Crystals that contain carbon compared by Young's modulus, bulk modulus and minimum optical phonon frequency

The table below lists the calculated Young's modulus, bulk modulus and minimum optical phonon frequency of 6 crystals that contain carbon. All values were obtained with MACE-MPA-0 in MACE.

| crystal | structure | Young's modulus (GPa) | bulk modulus (GPa) | min. optical phonon at Γ (cm⁻¹) |
|---|---|---|---|---|
| Hf2TaNbC4 | C2/m | 523.43 | 319.95 | 113.73 |
| ZrHf4C2N3 | Imm2 | 429.94 | 273.25 | 96.58 |
| TaNb3CO3 | R3m | 203.20 | 264.85 | 58.18 |
| Hf4Al2CO | P-3m1 | 191.82 | 138.91 | 53.07 |
| Ta3NbC5 | Cm | 351.77 | 224.90 | 90.25 |
| HfWC | Pnma | 201.00 | 220.56 | 48.46 |

Among these crystals, Hf2TaNbC4 has the highest Young's modulus (523.43 GPa), while Hf4Al2CO has the lowest (191.82 GPa). The bulk modulus and the Young's modulus tend to rise together: a higher bulk modulus usually comes with a higher Young's modulus.

Against this trend, TaNb3CO3 has a higher bulk modulus than Ta3NbC5 (264.85 GPa versus 224.90 GPa), and still the Young's modulus of TaNb3CO3 is lower: 203.20 GPa against 351.77 GPa. The bulk modulus is almost equal for Ta3NbC5 (224.90 GPa) and HfWC (220.56 GPa), whereas the Young's modulus is 351.77 GPa for the former and 201.00 GPa for the latter.